## Computed density and volume per atom of crystals of the CsCl type that contain arsenic

The values of density and volume per atom shown here for 7 crystals of the CsCl type that contain arsenic come from PBE calculations carried out in the unnamed plane-wave code. No calculation is needed for the mean atomic mass, which is fixed by the chemical formula.

| crystal | density (g/cm³) | mean atomic mass (u) | volume per atom (Å³) |
|---|---|---|---|
| BeAs | 4.96 | 41.97 | 14.1 |
| VAs | 7.24 | 62.93 | 14.5 |
| TaAs | 12.79 | 127.94 | 16.6 |
| NbAs | 8.36 | 83.91 | 16.7 |
| InAs | 6.88 | 94.87 | 22.9 |
| BiAs | 9.35 | 141.95 | 25.2 |
| CsAs | 4.36 | 103.92 | 39.6 |

The mean atomic mass and the volume per atom go roughly together in this table, in that a higher mean atomic mass usually comes with a larger volume per atom. This does not hold for TaAs and InAs. The mean atomic mass of TaAs is higher (127.94 u against 94.87 u), but its volume per atom of 16.6 Å³ is smaller than the 22.9 Å³ of InAs.